### Computed minimum direct gap, surface energy and electron affinity across films with (100) faces that contain fluorine

The table below lists the minimum direct gap, surface energy and electron affinity of 11 films with (100) faces that contain fluorine, all calculated with r2SCAN in VASP 6.6.1.

| crystal | crystal structure | film | minimum direct gap (eV) | surface energy (J/m²) | electron affinity (eV) |
|---|---|---|---|---|---|
| BaCdSbF(100) | P4/nmm | 4.6 Å | 0.96 | 0.5 | 2.69 |
| YOF(100) | P4/nmm | 5.7 Å | 4.40 | 1.3 | 0.95 |
| BaSrF4(100) | P4/nmm | 8.4 Å | 6.31 | 0.5 | 0.48 |
| SrZnAsF(100) | P4/nmm | 6.1 Å | 1.05 | 0.8 | 2.77 |
| KHF2(100) | I4/mcm | 11.2 Å | 7.81 | 0.3 | 0.86 |
| SrBrF(100) | P4/nmm | 6.3 Å | 4.43 | 0.6 | 1.24 |
| BaClF(100) | P4/nmm | 6.5 Å | 5.34 | 0.5 | 0.71 |
| BaCdAsF(100) | P4/nmm | 8.8 Å | 1.25 | 0.7 | 2.33 |
| SrAgSF(100) | P4/nmm | 8.1 Å | 1.27 | 0.8 | 2.68 |
| CaZnBiF(100) | P4/nmm | 8.4 Å | 0.36 | 0.5 | 2.44 |
| NaBF4(100) | Cmcm | 10.2 Å | 9.03 | 0.2 | 0.99 |

Among the crystals in the table, NaBF4(100) has the largest minimum direct gap at 9.03 eV, and CaZnBiF(100) has the smallest at 0.36 eV. Looking at minimum direct gap and electron affinity side by side, most crystals with a larger minimum direct gap show a smaller electron affinity. One exception is NaBF4(100). Its minimum direct gap is larger than that of BaClF(100) (9.03 eV against 5.34 eV), yet its electron affinity is larger (0.99 eV against 0.71 eV). SrZnAsF(100) likewise does not follow the tendency when set against CaZnBiF(100). With 1.05 eV, its minimum direct gap is larger than the 0.36 eV of CaZnBiF(100), while its electron affinity is larger, at 2.77 eV compared with 2.44 eV.